### Results for crystals of space group F-43m: density, mean nearest-neighbour distance and formation energy

We calculated the density, mean nearest-neighbour distance and formation energy of 10 crystals of space group F-43m with WC, using SIESTA, and collected the results in this table. The mean atomic mass isn't a calculated result. It follows directly from the formula.

```
crystal     density (g/cm³)  mean atomic mass (u)  mean nearest-neighbour distance (Å)  formation energy (eV/atom)
BaNaRePbO6             7.79                    65                               2.1220                       −2.00
TaFeGePbO6             8.21                    61                               2.1384                       −1.74
TaGePbBiO6             8.33                    77                               2.2040                       −1.50
AlCu2Ru                8.43                    64                               2.5366                       −0.18
TaRuGePbO6             8.82                    66                               2.1400                       −1.63
Ni2CuSn                9.66                    75                               2.5577                       −0.02
CoCuAgSn               9.75                    87                               2.6823                        0.23
Ni2AgSn                9.87                    86                               2.6587                        0.15
InCu4Bi               10.21                    96                               2.6913                        0.09
Ni2AuSn               12.25                   108                               2.6717                        0.11
```

The largest mean nearest-neighbour distance in the table belongs to InCu4Bi, at 2.6913 Å, and the smallest mean nearest-neighbour distance belongs to BaNaRePbO6, at 2.1220 Å. The formation energy and the mean nearest-neighbour distance mostly move together, so a higher formation energy usually means a larger mean nearest-neighbour distance. Not every pair fits. The formation energy of Ni2AgSn is higher than that of InCu4Bi (0.15 eV/atom against 0.09 eV/atom), and still the mean nearest-neighbour distance of Ni2AgSn is smaller (2.6587 Å against 2.6913 Å). Here the mean nearest-neighbour distance rises steadily as one element moves down its group: Ni2CuSn 2.5577 Å, Ni2AgSn 2.6587 Å, Ni2AuSn 2.6717 Å.